Crystals of three elements and their shear modulus and elastic constant C44

For 17 crystals of three elements, the shear modulus and elastic constant C44 were calculated with PET-MAD-S 1.6. The program used was UPET. The table below shows the results.

| crystal | structure | shear modulus (GPa) | C44 (GPa) |
|---|---|---|---|
| RbTe2Se6 | R-3m | 4.4 | 3.0 |
| Cd5Te4Se | I-4 | 13.0 | 18.8 |
| Hg6Se5S | P3m1 | 14.4 | 12.4 |
| LuYCl6 | Fm-3m | 17.3 | 7.7 |
| Na2CdGe | F-43m | 17.9 | 24.1 |
| Cu2SeS | P3m1 | 18.8 | 18.4 |
| Cu3SeS2 | P3m1 | 20.3 | 19.0 |
| ZnSnSe2 | R-3m | 22.9 | 25.4 |
| Ge2TeSe | P4/mmm | 37.3 | 23.3 |
| Li8SnO6 | P6_3cm | 43.2 | 50.2 |
| Al2AsP | P3m1 | 44.0 | 35.9 |
| Ga2AsP | P-4m2 | 44.5 | 57.8 |
| TiRu2Mo | P4/mmm | 72.3 | 81.4 |
| InAlN2 | P3m1 | 83.5 | 69.3 |
| TaNbC2 | P4/mmm | 134.9 | 86.1 |
| ScHfN2 | R-3m | 164.2 | 176.1 |
| Hf2Ti3C5 | R-3m | 178.2 | 182.9 |

Of all crystals in the table, Hf2Ti3C5 has the highest elastic constant C44 and RbTe2Se6 the lowest. The table shows a tendency for the elastic constant C44 to increase with the shear modulus. Some crystals do not fit this tendency. The tendency does not hold for LuYCl6 and Cd5Te4Se. For LuYCl6, the shear modulus is 17.3 GPa and the elastic constant C44 is 7.7 GPa. For Cd5Te4Se, they are 13.0 GPa and 18.8 GPa. So LuYCl6 has the higher shear modulus but the lower elastic constant C44. The mean elastic constant C44 is 17.2 GPa for the 7 crystals that contain selenium and 77.2 GPa for the crystals that do not.